Band gaps for a set of crystals of two elements

Calculated values of the band gaps follow for 13 crystals of two elements. The method is HSE06, and the program is VASP. The geometries come from an earlier relaxation with PBEsol. Unlike the other columns, the mean atomic mass is fixed by the chemical formula.

| crystal | structure | mean atomic mass (u) | band gap (eV) |
|---|---|---|---|
| SiO2 | P3_221 | 20.03 | 7.67 |
| SiO2 | P4_12_12 | 20.03 | 7.40 |
| Al2O3 | R3m | 20.39 | 5.95 |
| LiC | Immm | 9.48 | 4.58 |
| Ga2S3 | Cc | 47.13 | 3.02 |
| AlP | zinc blende | 28.98 | 2.29 |
| AgH | wurtzite | 54.44 | 1.67 |
| HgSe | P3_121 | 139.78 | 1.22 |
| PtSe | P4_2/m | 137.03 | 0.96 |
| Ba3Pb2 | P4_32_12 | 165.28 | 0.61 |
| HgP2 | P6_3/mmc | 87.51 | 0.26 |
| FeCu | P4/mmm | 59.70 | 0.00 |
| VH | rock salt | 25.98 | 0.00 |

A higher mean atomic mass generally goes with a smaller band gap. HgSe and VH run against this tendency. HgSe has the higher mean atomic mass, 139.78 u against 25.98 u, but its band gap, 1.22 eV, is larger than the 0.00 eV of VH. Likewise, Ba3Pb2 has a higher mean atomic mass than FeCu (165.28 u vs. 59.70 u) and nevertheless a larger band gap (0.61 eV vs. 0.00 eV).